**Results for gap between filled and empty levels and maximum atomic spin moment of bromine-doped crystals**

Calculated values of the gap between filled and empty levels and maximum atomic spin moment are reported here for 9 bromine-doped crystals. All calculations were carried out in VASP at the PBEsol level.

```
crystal	crystal structure	defect	gap between filled and empty levels (eV)	max. spin moment of an atom (μB)
LiGaSe2	Pna2_1	Br-doped, cell of 32 atoms	0.02	0.24
HfO2	P2_1/c	Br-doped, cell of 24 atoms	0.00	0.28
GeO2	P4_12_12	Br-doped, cell of 24 atoms	0.27	0.30
SiO2	I-42d	Br-doped, cell of 24 atoms	0.64	0.16
MgSe2	Pa-3	Br-doped, cell of 24 atoms	0.43	0.40
ZnSe2	Pa-3	Br-doped, cell of 24 atoms	0.03	0.37
HfSiO4	I4_1/amd	Br-doped, cell of 36 atoms	0.88	0.23
HfNb3O6	R-3	Br-doped, cell of 40 atoms	0.00	0.26
Ag5PS4Cl2	Amm2	Br-doped, cell of 36 atoms	0.13	0.19
```

No clear relation between the gap between filled and empty levels and the maximum atomic spin moment is seen in this table.